Here are 6 crystals that contain chlorine, and for each one we've got the elastic constant C12, volume per atom, maximum zone-centre phonon frequency without LO shift and minimum optical phonon frequency, computed with vdW-DF-C09 using SIESTA 5.4.2.

| crystal | structure | C12 (GPa) | volume per atom (Å³) | max. phonon at Γ, no LO shift (cm⁻¹) | min. optical phonon at Γ (cm⁻¹) |
|---|---|---|---|---|---|
| HgCl2 | R-3m | 28 | 24.63 | 230 | 104.7 |
| CaCl2 | R-3m | 18 | 26.16 | 232 | 173.0 |
| CdCl2 | R-3m | 23 | 23.93 | 234 | 140.7 |
| Cs2ClF | P4/mbm | 14 | 29.39 | 236 | 17.4 |
| MnCl2 | R-3m | 24 | 21.60 | 262 | 148.6 |
| ZnCl2 | R-3m | 28 | 20.49 | 263 | 139.1 |

- Here elastic constant C12 neither rises nor falls all the way as one element moves down its group: ZnCl2 28 GPa, CdCl2 23 GPa, HgCl2 28 GPa.
- Crystals with a larger volume per atom mostly have a lower elastic constant C12.
- HgCl2 and MnCl2 don't follow the trend. The volume per atom of HgCl2 is 24.63 Å³, that of MnCl2 21.60 Å³, yet HgCl2 has the higher elastic constant C12: 28 GPa against 24 GPa.